Here we give calculated lattice parameter a and density for 11 crystals of space group P-62m that contain germanium. All values come from MACE-MPA-0 runs in MACE.

```json
[
  {"crystal": "Ti3Pt3Si2Ge", "a (Å)": 6.4980, "density (g/cm³)": 10.293},
  {"crystal": "Pd6Si2Ge", "a (Å)": 6.5642, "density (g/cm³)": 9.545},
  {"crystal": "Ni2Ge", "a (Å)": 6.6535, "density (g/cm³)": 8.815},
  {"crystal": "TiPdGe", "a (Å)": 6.6334, "density (g/cm³)": 7.963},
  {"crystal": "Ni6Si2Ge", "a (Å)": 6.5476, "density (g/cm³)": 7.848},
  {"crystal": "La10Si3Ge3", "a (Å)": 8.9377, "density (g/cm³)": 5.984},
  {"crystal": "Ge5C", "a (Å)": 6.5669, "density (g/cm³)": 5.401},
  {"crystal": "Ti3V3Si2Ge", "a (Å)": 6.7036, "density (g/cm³)": 5.363},
  {"crystal": "Y10Si3Ge3", "a (Å)": 8.4793, "density (g/cm³)": 4.961},
  {"crystal": "SiGe5", "a (Å)": 6.9360, "density (g/cm³)": 4.709},
  {"crystal": "Sc10Si3Ge3", "a (Å)": 7.9328, "density (g/cm³)": 3.893}
]
```

- The largest lattice parameter a in the table belongs to La10Si3Ge3 (8.9377 Å), the smallest to Ti3Pt3Si2Ge (6.4980 Å).
- Crystals with a larger lattice parameter a tend to have a lower density.
- La10Si3Ge3 runs against this trend: its lattice parameter a is larger than that of SiGe5 (8.9377 Å against 6.9360 Å), yet its density, at 5.984 g/cm³, is higher than the 4.709 g/cm³ of SiGe5.
- Down the group, the lattice parameter a rises at every step: Sc10Si3Ge3 7.9328 Å, Y10Si3Ge3 8.4793 Å, La10Si3Ge3 8.9377 Å.
- With almost equal lattice parameters a, 6.6334 Å for TiPdGe and 6.7036 Å for Ti3V3Si2Ge, the two still differ clearly in density: 7.963 g/cm³ against 5.363 g/cm³.